## Shear modulus, minimum optical phonon frequency, Poisson's ratio and bulk modulus of crystals that contain oxygen

For 10 crystals that contain oxygen, the shear modulus, minimum optical phonon frequency, Poisson's ratio and bulk modulus given below were calculated with MACE-MPA-0 using MACE.

```
crystal	structure	shear modulus (GPa)	min. optical phonon at Γ (cm⁻¹)	Poisson's ratio	bulk modulus (GPa)
Na2TaNbO6	P4/mmm	100	-150.6	0.27	182.6
CsLiNb2O6	P4/mmm	89	-268.6	0.27	160.2
Zn2AlInO5	P6_3/mmc	51	36.0	0.35	153.5
CaNbSO2	P4/mmm	43	-182.7	0.36	139.8
Ba3Ru2SnO9	P-3m1	64	91.3	0.30	137.3
Ba2NbBiO6	P4/mmm	50	-256.0	0.30	105.7
SrMn2O4	Fddd	36	-71.5	0.31	84.0
Ca5CdO6	Cm	29	91.7	0.34	79.8
Bi2O5	Cmmm	20	-76.7	0.38	76.8
Sn2As2O7	P2_1/c	17	-104.3	0.16	19.0
```

Crystals with a higher shear modulus generally have a higher bulk modulus. Although the shear modulus of Ba3Ru2SnO9 is higher than that of Zn2AlInO5 (64 GPa against 51 GPa), its bulk modulus is lower (137.3 GPa against 153.5 GPa). Sn2As2O7 has the lowest shear modulus (17 GPa), and Na2TaNbO6 the highest (100 GPa). For the 4 crystals that contain niobium, the mean shear modulus is 70 GPa, against 36 GPa for the others. Any negative entry in the phonon frequency table stands for an imaginary frequency and marks the structure as not stable in this form.